We calculated the minimum direct gaps of 11 crystals of space group R-3m that contain oxygen with G0W0@PBE, using VASP, and collected the results in the table below. The crystal structures used here had been relaxed beforehand with PBEsol. Unlike the other columns, the mean atomic mass is simply worked out from the formula.

| crystal | minimum direct gap (eV) | mean atomic mass (u) |
|---|---|---|
| NaCu3O2 | 2.5 | 40.9 |
| ZrTiO4 | 3.2 | 33.8 |
| BiOF | 4.2 | 81.3 |
| NaRhO2 | 2.7 | 39.5 |
| ZrHfO4 | 5.1 | 55.6 |
| LiRhO2 | 2.7 | 35.5 |
| YCuO2 | 3.7 | 46.1 |
| Cu3AgO2 | 1.5 | 55.1 |
| RbTlO2 | 1.9 | 80.5 |
| YOF | 7.2 | 41.3 |
| MgO2 | 5.5 | 18.8 |

- For the minimum direct gap, the range runs from 1.5 eV for Cu3AgO2 up to 7.2 eV for YOF.
- In this table there is no clear relation between the mean atomic mass and the minimum direct gap.
- The 3 crystals that contain copper have a mean minimum direct gap of 2.6 eV, compared with 4.1 eV for the others.